The table below contains 7 point defects in crystals that contain lead, together with their outward shift of the neighbours and defect formation energy as calculated in VASP with rev-vdW-DF2.

```
crystal     crystal structure                                             defect  mean outward shift of neighbours (Å)  defect formation energy (eV)
CdPbSe2                  P3m1  Cd-on-Pb antisite (site 2 of 2), cell of 32 atoms                                  0.12                          0.45
Sr2Pb2SO3                Fmm2          O vacancy (site 1 of 2), cell of 31 atoms                                  0.09                          3.65
SnPb4Te2S3                R3m         Pb vacancy (site 1 of 4), cell of 29 atoms                                  0.03                          1.81
CaPb3              Cu3Au type                Ca-on-Pb antisite, cell of 32 atoms                                  0.02                         -0.78
SnPbTeSe               P4/nmm                       Sn vacancy, cell of 31 atoms                                 -0.03                          1.08
PbBr2                  P6_3mc         Br vacancy (site 1 of 2), cell of 23 atoms                                 -0.23                          2.94
ZrPbTe3                   R3m         Te vacancy (site 3 of 3), cell of 34 atoms                                 -0.25                          0.87
```

The highest defect formation energy in the table belongs to the O vacancy in Sr2Pb2SO3, at 3.65 eV, and the lowest to the Ca-on-Pb antisite in CaPb3, at -0.78 eV. Within this table, the outward shift of the neighbours and the defect formation energy appear to be unrelated. Only neutral defects are treated here, and the energies assume that atoms are exchanged with the pure elements.